We calculated the formation energy, longitudinal speed of sound and Young's modulus of 14 crystals of space group Pmmm with MACE-MPA-0, using MACE 0.3.16. The results are summarized in the table. The column for mean atomic mass needs no calculation, since the formula determines it. These results say nothing about whether each crystal can actually be made. Some are known only from calculations.

```
crystal	formation energy (eV/atom)	longitudinal speed of sound (km/s)	Young's modulus (GPa)	mean atomic mass (u)
Ta3NbRu4	-0.30	4.74	181	130.00
CoNiW2	0.05	5.34	281	121.33
CoAgPtRu	0.37	4.76	214	115.74
Fe3Ni5Pt3Ir	-0.09	5.12	250	103.20
CoNi2Pt	-0.03	5.11	235	92.85
Fe3Co3Pt2	-0.10	5.07	217	91.81
MnFeNi5Pt	-0.15	5.68	256	74.92
FeCoNiPd	-0.01	5.71	233	69.97
FeCu2Mo	0.26	5.16	113	69.72
MnFe2Ni7Ru2	0.00	6.18	273	64.97
Ca3GeSe4	-1.56	4.76	79	63.59
ScVGa2	-0.31	5.13	127	58.84
ZrHfTi2N4	-1.73	7.39	337	52.68
HfGeO4	-2.65	6.45	249	52.52
```

On the whole, the longitudinal speed of sound and the Young's modulus rise together: a higher longitudinal speed of sound mostly goes with a higher Young's modulus. One exception is FeCu2Mo. Its longitudinal speed of sound of 5.16 km/s is higher than the 5.07 km/s of Fe3Co3Pt2, but its Young's modulus, 113 GPa, is lower than that of Fe3Co3Pt2, 217 GPa. The longitudinal speed of sound ranges from 4.74 km/s for Ta3NbRu4 to 7.39 km/s for ZrHfTi2N4.